**Results for crystals of two elements: volume per atom and Fermi velocity**

The table gives volume per atom and Fermi velocity for 12 crystals of two elements, calculated with optB88-vdW in VASP 6.6.1.

```
crystal     structure  volume per atom (Å³)  mean Fermi velocity (×10⁵ m/s)
VN           wurtzite                10.711                           2.166
NiPt3      Cu3Au type                14.656                           2.787
AlCo        CsCl type                11.500                           2.938
FeCo             Cmmm                11.289                           3.522
Cu2Rh       CdI2 type                12.829                           3.593
NiSe        NiAs type                15.640                           3.986
ZrMo        CsCl type                18.544                           4.468
TiAl3            Cmmm                16.264                           4.575
In3Rh      Cu3Au type                20.679                           4.779
ZrRh        CsCl type                17.819                           5.449
ZrRu        CsCl type                17.422                           6.502
In2Pt    antifluorite                22.602                          10.698
```

Crystals with a higher Fermi velocity mostly have a larger volume per atom as well. Not every pair follows the tendency. FeCo has a higher Fermi velocity than NiPt3 (3.522 ×10⁵ m/s and 2.787 ×10⁵ m/s), but its volume per atom is smaller (11.289 Å³ and 14.656 Å³). Of the crystals listed, In2Pt has the largest volume per atom (22.602 Å³). The smallest belongs to VN (10.711 Å³).